### Calculated effective electron mass and basal-plane thermal expansion coefficient at 300 K for crystals of three elements

This entry records effective electron mass and basal-plane thermal expansion coefficient at 300 K for 7 crystals of three elements. None of the values are measured: each comes from an r2SCAN calculation in VASP.

\begin{tabular}{lrr}
\hline
crystal & electron mass (mₑ) & basal-plane thermal expansion coefficient at 300 K (×10⁻⁶/K) \\
\hline
K2PdCl4 (P4/mmm) & 1.07 & 31.68 \\
K2PtCl4 (P4/mmm) & 0.92 & 28.86 \\
Sc2InN3 (P-3m1) & 0.54 & 8.09 \\
Sc2AlN3 (P-3m1) & 0.33 & 7.59 \\
B2SbAs (R3m) & 0.30 & 5.12 \\
YSc2N3 (P-3m1) & 0.22 & 8.30 \\
Al2SbAs (R3m) & 0.13 & 5.27 \\
\hline
\end{tabular}

Basal-plane thermal expansion coefficient at 300 K runs from 5.12 ×10⁻⁶/K for B2SbAs up to 31.68 ×10⁻⁶/K for K2PdCl4. Basal-plane thermal expansion coefficient at 300 K and effective electron mass broadly go together here: a larger basal-plane thermal expansion coefficient at 300 K usually comes with a larger effective electron mass. Compare YSc2N3 and Sc2AlN3. Although YSc2N3 has the larger basal-plane thermal expansion coefficient at 300 K (8.30 ×10⁻⁶/K, with 7.59 ×10⁻⁶/K for Sc2AlN3), its effective electron mass is smaller, at 0.22 mₑ against 0.33 mₑ. Averaged over the 3 crystals that contain scandium, the basal-plane thermal expansion coefficient at 300 K is 7.99 ×10⁻⁶/K. For the remainder the average is 17.73 ×10⁻⁶/K.